### Results for films that contain aluminium: work function and density of states near the Fermi level

I ran WC calculations in GPAW for 11 films that contain aluminium, and the table gives the resulting work function and density of states near the Fermi level. The structures were not relaxed in these runs, as that had already been done with PBEsol.

| crystal | crystal structure | film | work function (eV) | DOS within 0.2 eV of the Fermi level (states/eV per atom) |
|---|---|---|---|---|
| SrAl2Si2(11-20) | P-3m1 | 6.3 Å | 3.811 | 0.264 |
| Al3Rh(111) | Cu3Au type | 13.3 Å | 4.357 | 0.288 |
| Al4In8Cu3Ag3(100) | – | 10 Å, Al at the surface | 4.192 | 0.303 |
| Al3Ga5In2Au5(110) | – | 11 Å, In at the surface | 4.369 | 0.329 |
| Mg2Al3Ga5Au5(110) | – | 11 Å, Mg at the surface | 4.215 | 0.383 |
| Al2NiCu(110) | P4/mmm | 6.1 Å | 4.707 | 0.410 |
| AlGaAu(110) | half-Heusler | 4.3 Å | 4.489 | 0.460 |
| MnAl2Cu(110) | P4/mmm | 7.9 Å | 4.643 | 0.569 |
| Ta10Al2B3P5(11-20) | – | 8 Å, Al at the surface | 4.736 | 0.621 |
| TiAl3(100) | I4/mmm | 5.7 Å | 4.388 | 0.870 |
| AlInCo4Cu2(001) | – | 8 Å, In at the surface | 4.401 | 0.976 |

Crystals with a larger work function mostly had a higher density of states near the Fermi level as well. This did not hold for Al2NiCu(110) compared with TiAl3(100). With a larger work function of 4.707 eV against 4.388 eV, Al2NiCu(110) still had a lower density of states near the Fermi level, 0.410 states/eV per atom against 0.870 states/eV per atom.

MnAl2Cu(110) and AlInCo4Cu2(001) broke the trend as well: MnAl2Cu(110) had the larger work function (4.643 eV against 4.401 eV), yet its density of states near the Fermi level was lower than that of AlInCo4Cu2(001) (0.569 states/eV per atom against 0.976 states/eV per atom). The smallest work function belonged to SrAl2Si2(11-20) (3.811 eV) and the largest work function to Ta10Al2B3P5(11-20) (4.736 eV).